The table lists the band gaps of 8 crystals of space group C2/m that contain sulfur, calculated with LAK in VASP. Structural relaxation was done separately, with PBE, prior to these calculations. The column for mean atomic mass follows directly from each formula and involves no calculation of the crystal.

```
crystal     mean atomic mass (u)  band gap (eV)
Ag2GePbS4                   78.0           0.00
Cr3S4                       40.6           0.00
Ge6Te3Se2S                  84.0           0.21
Li2GePbS4                   52.7           0.39
Cd2SeS                      84.0           0.82
TaPb2BiS6                   99.7           0.92
Pb6SeS5                    123.5           1.11
Pb6Te3Se2S                 151.3           1.17
```

The 3 crystals that contain germanium have a mean band gap of 0.20 eV. The others average 0.80 eV. Sorting by mean atomic mass shows a tendency: a higher mean atomic mass is usually paired with a larger band gap. Compare Ag2GePbS4 and Li2GePbS4. The mean atomic mass is 78.0 u for Ag2GePbS4 and 52.7 u for Li2GePbS4, and the band gap is 0.00 eV for Ag2GePbS4 and 0.39 eV for Li2GePbS4. The crystal with the higher mean atomic mass thus has the smaller band gap, against the tendency.